**Computed band gap and mean nearest-neighbour distance for crystals of space group Fm-3m**

The table that follows gathers 13 crystals of space group Fm-3m together with their band gap and mean nearest-neighbour distance. The values are not measured but calculated, with r2SCAN as implemented in VASP. Unlike the other columns, the mean atomic mass requires no calculation of the kind described here, since it is fixed by the formula. Some of these crystals exist only on paper, and calculations of this kind cannot settle whether all of them can be made.

| crystal | band gap (eV) | mean nearest-neighbour distance (Å) | mean atomic mass (u) |
|---|---|---|---|
| HfTiF6 | 0.00 | 2.01 | 43 |
| CaPbF6 | 4.41 | 2.09 | 45 |
| Ba2NbAlO6 | 3.46 | 2.15 | 49 |
| Sr2RuSnO6 | 0.00 | 2.16 | 49 |
| Ba2MnTeO6 | 0.71 | 2.16 | 55 |
| Ba2YBiO6 | 2.73 | 2.30 | 67 |
| RbKCa2F6 | 7.23 | 2.41 | 32 |
| Tl2WCl6 | 0.00 | 2.61 | 89 |
| LiPt7 | 0.00 | 2.76 | 172 |
| Ir7Sb | 0.00 | 2.76 | 183 |
| Cs2NaLaCl6 | 5.41 | 2.96 | 64 |
| LiTl2SbI6 | 1.99 | 3.16 | 130 |
| K3Bi | 0.73 | 3.72 | 82 |

A larger mean nearest-neighbour distance goes, in most cases, with a higher mean atomic mass. Consider RbKCa2F6 and Ba2NbAlO6. The mean nearest-neighbour distance is 2.41 Å for RbKCa2F6 and 2.15 Å for Ba2NbAlO6, so RbKCa2F6 has the larger mean nearest-neighbour distance. Its mean atomic mass, however, is lower: 32 u, as against 49 u. Of the crystals in the table, K3Bi has the largest mean nearest-neighbour distance, 3.72 Å, and HfTiF6 the smallest, 2.01 Å.